## Table of density of states near the Fermi level and change in volume per atom for lead-doped crystals

Below are density of states near the Fermi level and change in volume per atom of 15 lead-doped crystals. All values were calculated with PBE using VASP 6.6.1.

```
crystal   crystal structure                      defect  DOS within 0.4 eV of the Fermi level (states/eV per atom)  change in volume (%)
LiPd3            Cu3Au type  Pb-doped, cell of 32 atoms                                                      0.854                  2.75
ScTaMo4               F-43m  Pb-doped, cell of 24 atoms                                                      0.682                  1.13
YAl2            cubic Laves  Pb-doped, cell of 24 atoms                                                      0.465                  2.28
In                    I-43m  Pb-doped, cell of 29 atoms                                                      0.456                  0.27
AlNiCuAg              F-43m  Pb-doped, cell of 32 atoms                                                      0.414                  2.90
Cu3Sn2Bi              P-3m1  Pb-doped, cell of 36 atoms                                                      0.401                 -0.08
ZrAs               P6_3/mmc  Pb-doped, cell of 32 atoms                                                      0.377                  1.53
Zr2TiN3                P2/m  Pb-doped, cell of 24 atoms                                                      0.375                  3.32
HfTiBN                  R3m  Pb-doped, cell of 28 atoms                                                      0.346                  2.58
TaP                 WC type  Pb-doped, cell of 36 atoms                                                      0.295                  2.36
ZrSnTe               P4/nmm  Pb-doped, cell of 24 atoms                                                      0.272                  3.27
Na3InO2                Pmmm  Pb-doped, cell of 24 atoms                                                      0.238                  0.96
MgCu4Sn               F-43m  Pb-doped, cell of 24 atoms                                                      0.201                  1.20
CaBe2Ge2             P4/nmm  Pb-doped, cell of 30 atoms                                                      0.154                  3.04
Si2GeSn                P3m1  Pb-doped, cell of 36 atoms                                                      0.098                  0.59
```

Of all entries, Pb-doped LiPd3 reaches the highest density of states near the Fermi level (0.854 states/eV per atom), while Pb-doped Si2GeSn has the lowest (0.098 states/eV per atom). No clear relation between change in volume per atom and density of states near the Fermi level appears in this table.